For 12 sheets that contain antimony, the ionisation energy, band gap and mean nearest-neighbour distance were calculated with PBE+D3(BJ) using GPAW, and the results are gathered in the following table.

```
crystal,form,ionisation energy (eV),band gap (eV),mean nearest-neighbour distance (Å)
BiSbTeSe2,"parallel, Se over Sb",5.3,0.69,2.90
NaSbTeSe,single layer,4.7,0.45,2.76
Bi5SbTe8Se,2 layers,4.9,0.43,3.05
BiSbBr6,single layer,6.8,2.57,2.84
SbBr3,4 layers,6.5,2.25,2.82
SbAsTe2Se,single layer,4.8,0.74,2.87
YSbI6,2 layers,6.2,2.65,3.02
SbI3,3 layers,6.0,2.05,3.02
BiSb7Te12,2 layers,4.7,0.41,3.02
Sb4Te5Se,2 layers,4.7,0.33,2.99
SbAsI6,single layer,6.0,2.06,2.90
SrSbSe3,2 layers,6.0,1.32,2.64
```

No clear relation between the mean nearest-neighbour distance and the band gap emerges from these results. The largest mean nearest-neighbour distance in the table is found for Bi5SbTe8Se, namely 3.05 Å, and the smallest for SrSbSe3, namely 2.64 Å.